# The Poisson's ratio and lattice parameter c of crystals of space group Pmn2_1

Calculations with r2SCAN in VASP yield the Poisson's ratio and lattice parameter c for 12 crystals of space group Pmn2_1. These values make up the table.

| crystal | Poisson's ratio | c (Å) |
|---|---|---|
| GaBPN | 0.198 | 5.2878 |
| RuAsP | 0.203 | 5.2713 |
| Ga2AsP | 0.232 | 5.5472 |
| GaAlAs2 | 0.243 | 5.6719 |
| AlGaPN | 0.267 | 5.6921 |
| AlInAs2 | 0.268 | 5.8792 |
| In2SbAs | 0.284 | 6.3160 |
| ScInN2 | 0.346 | 4.9425 |
| Cd2TeS | 0.355 | 6.1623 |
| Ag3PSe4 | 0.365 | 6.6719 |
| Ag3AsSe4 | 0.365 | 6.7466 |
| HgCdSe2 | 0.372 | 6.1620 |

- Of all crystals in the table, HgCdSe2 has the highest Poisson's ratio, at 0.372. The lowest Poisson's ratio belongs to GaBPN, at 0.198.
- On the whole, the crystals with the larger lattice parameter c are also those with the higher Poisson's ratio.
- GaAlAs2 and ScInN2 form an exception. The lattice parameter c of GaAlAs2 (5.6719 Å) is larger than that of ScInN2 (4.9425 Å). Even so, the Poisson's ratio of GaAlAs2 (0.243) is lower than that of ScInN2 (0.346).
- The tendency also fails for In2SbAs and HgCdSe2. The lattice parameter c is larger for In2SbAs (6.3160 Å) than for HgCdSe2 (6.1620 Å). The Poisson's ratio, by contrast, is lower for In2SbAs (0.284) than for HgCdSe2 (0.372).
- Averaged over the 3 crystals that contain selenium, the Poisson's ratio is 0.367. For the remaining crystals the mean is 0.266.